# The volume per atom, density and density of states near the Fermi level of crystals that contain tantalum

This table summarizes volume per atom, density and density of states near the Fermi level of 13 crystals that contain tantalum, as computed at the HSE06 level with the unnamed plane-wave code. The mean atomic mass comes straight from the formula. It is not an output of the calculations.

| crystal | volume per atom (Å³) | mean atomic mass (u) | density (g/cm³) | DOS within 0.2 eV of the Fermi level (states/eV per atom) |
|---|---|---|---|---|
| TaMo2N3 (R32) | 10.14 | 69 | 11.3 | 0.4 |
| Ta3MoN4 (P-6m2) | 10.47 | 87 | 13.8 | 0.3 |
| Ta2VCN2 (Pm) | 10.72 | 75 | 11.7 | 0.2 |
| TaO (rock salt) | 10.98 | 98 | 14.9 | 0.5 |
| TaC (rock salt) | 11.01 | 96 | 14.6 | 0.3 |
| TaAlN (P4/nmm) | 13.34 | 74 | 9.2 | 0.3 |
| Ta2C (Pnnm) | 13.71 | 125 | 15.1 | 0.2 |
| TiTaAlC (P6_3mc) | 13.91 | 67 | 8.0 | 0.3 |
| ZrTa2MoSi2 (Fmm2) | 16.26 | 101 | 10.3 | 0.4 |
| Ta6RhIr (Pm-3) | 16.91 | 173 | 17.0 | 0.3 |
| ZrTaSi (Fmmm) | 17.33 | 100 | 9.6 | 0.4 |
| Ta3W (Fm-3m) | 17.38 | 182 | 17.4 | 0.9 |
| TaNb3 (Fm-3m) | 17.88 | 115 | 10.7 | 1.2 |

The volume per atom and the mean atomic mass tend to rise together in this table. A crystal with a larger volume per atom will most often have a higher mean atomic mass. A few may break the pattern. Here is a case that breaks the rule. TiTaAlC has a volume per atom of 13.91 Å³, Ta3MoN4 one of 10.47 Å³. So the volume per atom is larger for TiTaAlC. Its mean atomic mass is 67 u, though, and that is lower than 87 u for Ta3MoN4. In this table, 4 crystals contain nitrogen. Their mean volume per atom is 11.17 Å³. The remaining crystals average 15.04 Å³. Ta2C and TiTaAlC have nearly equal volume per atom, 13.71 Å³ and 13.91 Å³. Yet for Ta2C the mean atomic mass is 125 u, and for TiTaAlC it is 67 u.